Calculated values for crystals of space group Fm-3m that contain fluorine: lattice parameter a and formation energy

Here we turn to 7 crystals of space group Fm-3m that contain fluorine. Their lattice parameter a and formation energy, as listed in the table, come from calculations with PBE+U performed in VASP.

\begin{tabular}{lrr}
\hline
crystal & a (Å) & formation energy (eV/atom) \\
\hline
Cs2TlNiF6 & 9.01 & -2.515 \\
Zr3CoO4F6 & 10.82 & -3.529 \\
Cs2RbCrF6 & 9.36 & -3.118 \\
Hf3CoO4F6 & 10.73 & -3.607 \\
Rb2NiCuF6 & 8.28 & -2.471 \\
Tl3FeF6 & 9.21 & -2.296 \\
K3FeF6 & 8.93 & -2.934 \\
\hline
\end{tabular}

At the upper end of the lattice parameter a values stands Zr3CoO4F6 with 10.82 Å. The lower end is held by Rb2NiCuF6, with 8.28 Å. Broadly speaking, formation energy and lattice parameter a move in opposite directions: the crystals whose formation energy is higher mostly show a smaller lattice parameter a. Counter to this trend, the formation energy of Tl3FeF6 (-2.296 eV/atom) is higher than that of K3FeF6 (-2.934 eV/atom), and yet the lattice parameter a of Tl3FeF6 (9.21 Å) is larger than that of K3FeF6 (8.93 Å).